Calculated degree of spin polarisation near the Fermi level and density of states near the Fermi level of crystals of space group P4/mmm that contain oxygen

The table below gives the degree of spin polarisation near the Fermi level and density of states near the Fermi level of 7 crystals of space group P4/mmm that contain oxygen, which I calculated with BLYP in SIESTA 5.4.2. Structural relaxation was done separately, with PBEsol, before these runs.

```
crystal    degree of spin polarisation (%)  DOS within 0.2 eV of the Fermi level (states/eV per atom)
BaYMn2O5                               7.1                                                      0.299
Ca2MgNiO6                             32.5                                                      0.790
Ca2FeNiO6                             36.0                                                      0.454
Ca2NiCuO6                             54.5                                                      0.870
La2AlFeO6                             58.2                                                      0.258
Ca2CdNiO6                             63.1                                                      0.651
Ca2CrNiO6                             64.8                                                      0.455
```

I find the largest value of degree of spin polarisation near the Fermi level for Ca2CrNiO6, 64.8 %, and the smallest for BaYMn2O5, 7.1 %. The degree of spin polarisation near the Fermi level and the density of states near the Fermi level do not follow each other in any clear way here.

The calculations do not establish that each of these crystals can be made, and some of them are purely hypothetical.